### A table of density, lattice thermal conductivity at 300 K and mean nearest-neighbour distance for crystals that contain indium

We used UPET 0.3.1 with PET-MAD-S 1.6 to calculate the density, lattice thermal conductivity at 300 K and mean nearest-neighbour distance of 9 crystals that contain indium, and the table summarizes what came out. Unlike the other columns, the mean atomic mass comes straight from the chemical formula and was not calculated.

| crystal | mean atomic mass (u) | density (g/cm³) | lattice thermal conductivity at 300 K (W/(m K)) | mean nearest-neighbour distance (Å) |
|---|---|---|---|---|
| Al2GaInN4 (R3m) | 36.8 | 5.14 | 68.63 | 1.926 |
| ScInN2 (R-3m) | 46.9 | 6.55 | 15.51 | 2.269 |
| Al2GaInP4 (R3m) | 45.3 | 3.47 | 29.18 | 2.382 |
| GaIn3P4 (Pmm2) | 67.3 | 4.61 | 37.75 | 2.461 |
| AlInAs2 (R3m) | 72.9 | 4.73 | 24.30 | 2.500 |
| GaIn5AsP5 (Pmm2) | 72.8 | 4.80 | 24.64 | 2.523 |
| GaIn3As4 (Pmm2) | 89.2 | 5.50 | 15.22 | 2.551 |
| In4Sb3As (Amm2) | 112.4 | 5.61 | 11.16 | 2.740 |
| GaIn6Sb7 (R3m) | 115.1 | 5.60 | 11.08 | 2.792 |

There is a general tendency for the lattice thermal conductivity at 300 K to be lower where the mean atomic mass is higher. GaIn5AsP5 and ScInN2 run against this tendency. Although the mean atomic mass of GaIn5AsP5 is higher, 72.8 u as against 46.9 u, its lattice thermal conductivity at 300 K (24.64 W/(m K)) is higher than that of ScInN2 (15.51 W/(m K)). Averaged over the 3 crystals that contain aluminium, the lattice thermal conductivity at 300 K is 40.70 W/(m K), whereas the remaining crystals average 19.23 W/(m K).